# Calculated maximum gap near the Fermi level and change in volume per atom for point defects in crystals that contain gallium

For 9 point defects in crystals that contain gallium, maximum gap near the Fermi level and change in volume per atom were calculated with PBEsol in VASP, and the table gives the results.

| crystal | crystal structure | defect | max. gap near the Fermi level (eV) | change in volume (%) |
|---|---|---|---|---|
| Al5GaN6 | P31m | 16.7% C | 3.3 | 3.011 |
| GaAlSb2 | Pm | In-doped, cell of 24 atoms | 0.4 | 1.674 |
| GaP | I-4m2 | 12.5% Zn, +1.5% biaxial strain in the (001) plane | 1.1 | −0.479 |
| AlGa3O6 | R3 | 16.7% Sn | 2.3 | 5.809 |
| Al2GaInO6 | Cm | Cl-doped, cell of 30 atoms | 2.3 | 6.165 |
| GaBAs2 | R3m | Al-doped, cell of 28 atoms | 0.3 | 0.220 |
| AlGa3P4 | Pmm2 | In-doped, cell of 32 atoms | 1.5 | 1.490 |
| Al4GaAs5 | Cm | 8.33% Cd | 1.3 | 1.114 |
| GaIn3AsP3 | Pmm2 | 8.33% Cd | 0.4 | −0.350 |

At the ends of the change in volume per atom range stand GaP with 12.5% Zn, with −0.479 %, and Cl-doped Al2GaInO6, with 6.165 %. As a rule, though not in every case, the crystals with a larger maximum gap near the Fermi level also have a larger change in volume per atom. The tendency fails for GaP with 12.5% Zn and Al-doped GaBAs2: maximum gap near the Fermi level 1.1 eV against 0.3 eV, change in volume per atom −0.479 % against 0.220 %. The crystal with the larger maximum gap near the Fermi level, GaP with 12.5% Zn, has the smaller change in volume per atom. Split by whether they contain aluminium, the crystals give mean changes in volume per atom of 3.211 % for the 6 that do and −0.203 % for the others.